# A comparison of minimum direct gap, formation energy and effective electron mass among crystals of space group R-3

The entries of the following table give the minimum direct gap, formation energy and effective electron mass of 16 crystals of space group R-3, as computed with PBE in VASP.

```
crystal,minimum direct gap (eV),formation energy (eV/atom),electron mass (mₑ)
NaAuC2N2,1.81,-0.103,0.3
CsAuC2N2,3.77,-0.164,0.9
CaLi3MnN3,1.00,-0.707,1.6
AlGaS3,1.54,-0.754,0.1
GaCuC2O6,0.66,-1.257,0.8
ZnIn2SnO6,0.97,-1.471,0.2
SiSn3O8,1.06,-1.701,0.2
CaSnBi2O6,2.74,-1.715,0.6
Li2HgSi2O6,1.94,-1.853,0.4
GePbB2O6,4.14,-1.953,0.6
HfZnIn2O6,2.25,-2.020,0.3
KV2SbO8,2.67,-2.079,3.0
ZrHgB2O6,2.98,-2.285,0.8
Ba2CdB6O12,4.65,-2.507,0.6
Ba2MgB6O12,5.51,-2.664,0.5
La3YO6,3.87,-3.503,0.6
```

The formation energy ranges from −3.503 eV/atom for La3YO6 to −0.103 eV/atom for NaAuC2N2. Sorting the crystals by minimum direct gap reveals a general tendency for the formation energy to be lower where the minimum direct gap is larger.

Comparing CsAuC2N2 with SiSn3O8 shows a departure from the tendency: CsAuC2N2 has the larger minimum direct gap (3.77 eV versus 1.06 eV) but the higher formation energy (−0.164 eV/atom versus −1.701 eV/atom). Separating the table into the 3 crystals that contain nitrogen and the rest gives mean values of the formation energy of −0.325 eV/atom and −1.982 eV/atom respectively.